### Crystals of space group I-42m that contain selenium: effective electron mass, band gap and mean nearest-neighbour distance

For 18 crystals of space group I-42m that contain selenium we computed the effective electron mass, band gap and mean nearest-neighbour distance with PBE in VASP, and the results are collected in the table. Unlike the other columns, the mean atomic mass needs no calculation. It follows from the formula.

| crystal | mean atomic mass (u) | electron mass (mₑ) | band gap (eV) | mean nearest-neighbour distance (Å) |
|---|---|---|---|---|
| Li3PSe4 | 46 | 1.08 | 1.88 | 2.3676 |
| Zn4TeSe2S | 72 | 0.10 | 1.19 | 2.4405 |
| ZnAl2Se4 | 62 | 0.18 | 1.96 | 2.4417 |
| ZnGa2Se4 | 74 | 0.12 | 1.00 | 2.4669 |
| MgGa2Se4 | 69 | 0.14 | 1.09 | 2.4834 |
| LiZn2InSe4 | 71 | 0.14 | 1.36 | 2.5181 |
| Sc2ZnSe4 | 67 | 0.66 | 2.11 | 2.5230 |
| Zn2InAgSe4 | 84 | 0.05 | 0.38 | 2.5395 |
| ZnIn2Se4 | 87 | 0.11 | 0.83 | 2.5411 |
| Mg4TeSe2S | 52 | 0.20 | 2.38 | 2.5507 |
| Ca2GaCuSe4 | 66 | 0.19 | 0.80 | 2.5707 |
| Y2ZnSe4 | 80 | 0.73 | 1.47 | 2.5759 |
| Zr3HfSe8 | 90 | 0.21 | 0.56 | 2.6552 |
| BaLi2SnSe4 | 73 | 0.46 | 1.61 | 2.6845 |
| Rb3VSe4 | 78 | 1.70 | 1.35 | 2.7214 |
| GaInTl2Se4 | 114 | 0.39 | 0.69 | 2.7222 |
| Rb3NbSe4 | 83 | 1.13 | 2.05 | 2.7973 |
| Rb3TaSe4 | 94 | 0.99 | 2.34 | 2.7980 |

The mean nearest-neighbour distance spans the range from 2.3676 Å for Li3PSe4 to 2.7980 Å for Rb3TaSe4. Most crystals with a higher mean atomic mass also show a larger mean nearest-neighbour distance, but this holds as a tendency rather than a rule. Compare Zn4TeSe2S with Mg4TeSe2S. Although Zn4TeSe2S has a higher mean atomic mass (72 u versus 52 u), its mean nearest-neighbour distance is smaller (2.4405 Å versus 2.5507 Å). The series Rb3VSe4 2.7214 Å, Rb3NbSe4 2.7973 Å, Rb3TaSe4 2.7980 Å replaces one element by the one below it in its group, and the mean nearest-neighbour distance goes up every time. Not all of these crystals need be possible to make. Calculations like these cannot settle that, and some of the structures exist only on paper.